Computed longitudinal speed of sound and shear modulus across crystals of space group R3 that contain silicon

The table lists the longitudinal speed of sound and shear modulus of 14 crystals of space group R3 that contain silicon, calculated with SevenNet-0 in SevenNet 0.13.0.

```
crystal     longitudinal speed of sound (km/s)  shear modulus (GPa)
Si3Ge3N8                                  8.97                  114
HfZn2SiO6                                 7.05                   94
Mg2TiSiO6                                 8.63                   83
Mg2HfSiO6                                 6.83                   82
Mg2ZrSiO6                                 7.67                   79
Mg2SiSnO6                                 7.51                   79
Co3IrSi4                                  5.91                   70
Co6PdPtSi8                                6.02                   62
Cd2SiGeO6                                 5.88                   47
Ni3RuSi4                                  5.74                   34
TiNi8Si6Ge                                5.54                   24
Si4GeSn3                                  3.96                   15
Mg2SiGeSe6                                4.14                   14
Si5Sn3                                    3.78                   12
```

The longitudinal speed of sound and the shear modulus mostly rise together across the table. The tendency fails for Mg2ZrSiO6 and HfZn2SiO6. Although Mg2ZrSiO6 has the higher longitudinal speed of sound, 7.67 km/s against 7.05 km/s, its shear modulus of 79 GPa is lower than the 94 GPa of HfZn2SiO6.

The shear modulus ranges from 12 GPa for Si5Sn3 to 114 GPa for Si3Ge3N8. Replacing one element by the next heavier one in its group does not shift the shear modulus steadily: Mg2TiSiO6 83 GPa, Mg2ZrSiO6 79 GPa, Mg2HfSiO6 82 GPa. For the rest of the table the mean shear modulus is 43 GPa, compared with 77 GPa for the 6 crystals that contain oxygen.